# Crystals of four elements, calculated density and volume per atom

The following table gives density and volume per atom for 16 crystals of four elements. These are calculated values, obtained with the chgnet package at the CHGNet 0.3.0+D3(BJ) level. Unlike the other columns, the mean atomic mass is fixed by the formula and not calculated.

\begin{tabular}{lrrrr}
\hline
crystal & structure & density (g/cm³) & volume per atom (Å³) & mean atomic mass (u) \\
\hline
SrCaTi2O6 & Cmcm & 4.57 & 11.608 & 31.94 \\
Rb4TiPtBr12 & P-3m1 & 4.66 & 30.572 & 85.76 \\
Cd2SeSO8 & Amm2 & 4.66 & 13.769 & 38.65 \\
ScAlGaN3 & I4mm & 5.22 & 9.739 & 30.61 \\
TiSn2Se4S2 & P3m1 & 5.50 & 22.309 & 73.92 \\
BaSrTi2O6 & Amm2 & 5.50 & 12.571 & 41.67 \\
Sr2TiSnO6 & I4/m & 5.73 & 12.692 & 43.78 \\
YSc3In2N6 & C2/m & 6.09 & 12.202 & 44.79 \\
Zn2SiSnO6 & R3 & 6.18 & 10.040 & 37.35 \\
Ga2CdSnO6 & P-3m1 & 6.24 & 12.421 & 46.66 \\
Sc3GaIn2N6 & C2/m & 6.29 & 11.398 & 43.19 \\
Ba3Ti2SnO9 & Cmmm & 6.37 & 13.397 & 51.36 \\
KLiBi2O6 & R32 & 6.72 & 13.839 & 56.00 \\
Lu2NbVO8 & C2 & 7.37 & 11.668 & 51.81 \\
Ba2LuRuO6 & Fm-3m & 7.50 & 14.316 & 64.67 \\
ZrHf2TiO8 & I-4 & 7.88 & 10.961 & 52.01 \\
\hline
\end{tabular}

On the whole, crystals with a larger volume per atom also have a higher mean atomic mass. Compare Cd2SeSO8 with ZrHf2TiO8: volume per atom 13.769 Å³ against 10.961 Å³, mean atomic mass 38.65 u against 52.01 u. Here the larger volume per atom comes with a lower mean atomic mass, contrary to the tendency. Averaged over the 11 crystals that contain oxygen, the volume per atom is 12.480 Å³. For the others the mean is 17.244 Å³. For volume per atom, the extremes are Rb4TiPtBr12 at 30.572 Å³ and ScAlGaN3 at 9.739 Å³, the former being the largest and the latter the smallest in the table.